A table of Debye temperature, volume per atom and Young's modulus for crystals that contain manganese

This table shows the Debye temperature, volume per atom and Young's modulus of 17 crystals that contain manganese. None of the values is measured: all were calculated in SevenNet with SevenNet-l3i5.

| crystal | elastic Debye temperature (K) | volume per atom (Å³) | Young's modulus (GPa) |
|---|---|---|---|
| MnW3B8 (Pm) | 555.9 | 9.02 | 338 |
| Ca2TiMnO6 (Fm-3m) | 692.1 | 11.28 | 230 |
| VMn2 (P6_3/mmc) | 479.8 | 11.61 | 218 |
| MnFeNi9Pt (Amm2) | 402.0 | 11.35 | 199 |
| MnFePd6 (Fm-3m) | 344.4 | 14.84 | 179 |
| MnNi (CsCl type) | 418.4 | 12.42 | 170 |
| MnAl5Co2NiPt (Pm) | 388.9 | 12.58 | 147 |
| Mn6AlIn (Pm-3) | 383.9 | 12.51 | 147 |
| Mn2ZnCdO4 (P4/mmm) | 397.8 | 11.82 | 123 |
| Mn3Ni3Sn2 (Amm2) | 308.4 | 13.71 | 115 |
| Mn2Co4HgGe (R-3m) | 277.8 | 12.53 | 106 |
| Hf2MnAs2 (Cm) | 233.4 | 17.59 | 93 |
| MnBe3Se4 (P-43m) | 341.7 | 19.67 | 84 |
| Mn2SeSO8 (Amm2) | 387.5 | 13.31 | 71 |
| MnF2 (P4_2/mnm) | 361.5 | 13.79 | 68 |
| MnAu3 (Cu3Au type) | 156.1 | 16.84 | 63 |
| NbMnGaCo (F-43m) | 204.5 | 13.44 | 51 |

Crystals with a higher Debye temperature tend to have a higher Young's modulus as well. The tendency is not without exceptions. Compare Mn2ZnCdO4 with MnFePd6: the Debye temperature of Mn2ZnCdO4, 397.8 K, is higher than the 344.4 K of MnFePd6, and yet the Young's modulus of Mn2ZnCdO4, 123 GPa, is lower than that of MnFePd6, 179 GPa. Likewise, Mn2SeSO8 has a higher Debye temperature than Mn3Ni3Sn2 (387.5 K and 308.4 K), and still its Young's modulus is lower, at 71 GPa for Mn2SeSO8 and 115 GPa for Mn3Ni3Sn2.